The table below lists the net spin moment per atom and degree of spin polarisation near the Fermi level of 8 crystals of three elements, calculated with WC in SIESTA 5.4.2. Structural relaxation had been done earlier, with PBE+D3(BJ). The mean atomic mass follows from the formula, so it is not a calculated result.

| crystal | net moment per atom (μB) | degree of spin polarisation (%) | mean atomic mass (u) |
|---|---|---|---|
| VPtTe4 (P2/m) | 0.275 | 48.31 | 126.07 |
| VPtSe4 (P2/m) | 0.212 | 59.17 | 93.65 |
| VPtS4 (P2/m) | 0.183 | 72.99 | 62.38 |
| VWS4 (P-6m2) | 0.089 | 28.18 | 60.50 |
| HfVS4 (P-6m2) | 0.118 | 52.89 | 59.61 |
| VSnS4 (P-6m2) | 0.081 | 48.56 | 49.65 |
| VMoS4 (P-6m2) | 0.087 | 27.38 | 45.86 |
| CoNiO4 (R-3m) | 0.161 | 66.88 | 30.27 |

Where the mean atomic mass is higher, the net spin moment per atom is mostly larger as well. For VWS4 (mean atomic mass 60.50 u, net spin moment per atom 0.089 μB) and CoNiO4 (mean atomic mass 30.27 u, net spin moment per atom 0.161 μB), the tendency fails: the higher mean atomic mass belongs to VWS4, yet its net spin moment per atom is smaller.